Calculations with SevenNet-0 in SevenNet gave the density and mean nearest-neighbour distance shown here for 9 crystals that contain palladium. The mean atomic mass derives from the composition alone and was not part of the calculations.

\begin{tabular}{lrrrr}
\hline
crystal & structure & density (g/cm³) & mean nearest-neighbour distance (Å) & mean atomic mass (u) \\
\hline
Sr2MgPdO4 & P4/mmm & 4.23 & 2.09 & 46 \\
BaPdS2 & Imma & 5.51 & 2.62 & 77 \\
In2Pd3Ge & R-3m & 9.68 & 2.65 & 104 \\
CoPd3Si8 & Pmmm & 5.39 & 2.39 & 50 \\
Zr6ZnPd & Pm-3 & 7.18 & 2.83 & 90 \\
HfPdSn & half-Heusler & 9.48 & 2.84 & 135 \\
Pd2Pt & I4/mmm & 14.53 & 2.79 & 136 \\
Pd3Pt5Mo4 & C2 & 15.12 & 2.73 & 140 \\
Pd4SeS7 & R3 & 5.73 & 2.26 & 61 \\
\hline
\end{tabular}

Across the table, the mean nearest-neighbour distance ranges from 2.09 Å for Sr2MgPdO4 to 2.84 Å for HfPdSn. Where the mean atomic mass is higher, the mean nearest-neighbour distance is mostly larger as well. An exception is Pd3Pt5Mo4: its mean atomic mass is higher than that of Zr6ZnPd (140 u against 90 u), but its mean nearest-neighbour distance is smaller (2.73 Å against 2.83 Å).